# Density, maximum zone-centre phonon frequency without LO shift, formation energy and minimum optical phonon frequency for a set of crystals that contain silver

Calculations with PET-OMAD-S in UPET give the density, maximum zone-centre phonon frequency without LO shift, formation energy and minimum optical phonon frequency for each of the 8 crystals that contain silver in the table.

```
crystal        structure  density (g/cm³)  max. phonon at Γ, no LO shift (cm⁻¹)  formation energy (eV/atom)  min. optical phonon at Γ (cm⁻¹)
Ca2AgAu          Heusler              6.9                                   207                     -0.5286                            58.14
Ag3Au         Cu3Au type             13.0                                   169                     -0.0404                           103.97
Mg2ZnAg          Heusler              5.3                                   243                     -0.1596                            92.41
LiY3Mg3Ag2          Amm2              4.4                                   322                     -0.0741                           -81.95
Al5Ag3            P4/mmm              5.9                                   275                     -0.0163                            41.73
MgAgBi      half-Heusler              7.8                                   158                     -0.1525                           115.08
AgAuSe              Fddd              9.7                                   236                      0.0329                           -39.64
AlAg2Pt2As          P4mm             11.7                                   335                     -0.2327                            45.58
```

Of the crystals in the table, MgAgBi has the highest minimum optical phonon frequency (115.08 cm⁻¹) and LiY3Mg3Ag2 has the lowest minimum optical phonon frequency (-81.95 cm⁻¹). As a tendency, a higher minimum optical phonon frequency goes with a lower maximum zone-centre phonon frequency without LO shift. A few crystals may depart from it. Not every pair follows the tendency. AlAg2Pt2As has the higher minimum optical phonon frequency (45.58 cm⁻¹, compared with -39.64 cm⁻¹ for AgAuSe), yet its maximum zone-centre phonon frequency without LO shift is higher (335 cm⁻¹, compared with 236 cm⁻¹). The phonon frequencies in the table follow one convention: a negative number stands for an imaginary frequency, and an imaginary frequency means that the structure is unstable in this form.